Here are 15 crystals that contain molybdenum with their Debye temperature and electron mean free path at 300 K. These values come from PBEsol calculations run in the unnamed plane-wave code.

```
crystal      structure  elastic Debye temperature (K)  electron mean free path at 300 K (nm)
Ti2CuMo         P4/mmm                          351.3                                    3.4
TaW2Mo           F-43m                          365.1                                   20.4
Ta2Mo3          I4/mmm                          373.6                                   16.7
TaMo2        CdI2 type                          381.4                                   18.0
TiMo2        CdI2 type                          389.9                                    5.2
NiMo3       Cu3Au type                          404.0                                    5.7
HfMoSi            Fmmm                          429.1                                    3.1
V2Mo       cubic Laves                          445.8                                    6.6
TiVIrMo          F-43m                          449.9                                   17.9
TaWMo2P4          Pmm2                          514.1                                    7.9
NbMoGe4         P4/mmm                          517.2                                   10.3
TaNbMoP3           P-6                          529.1                                    9.1
Mo2Si3Ge          P4mm                          686.1                                   33.5
Nb2Mo2CN3         P3m1                          788.1                                    9.0
TiNbMo2N4         P3m1                          791.1                                    3.1
```

Of all the entries, Ti2CuMo has the lowest Debye temperature (351.3 K), while TiNbMo2N4 has the highest (791.1 K). For these crystals, knowing the electron mean free path at 300 K doesn't tell you much about the Debye temperature. Among the 4 crystals that contain niobium, the mean Debye temperature is 656.4 K. The remaining crystals give 435.5 K.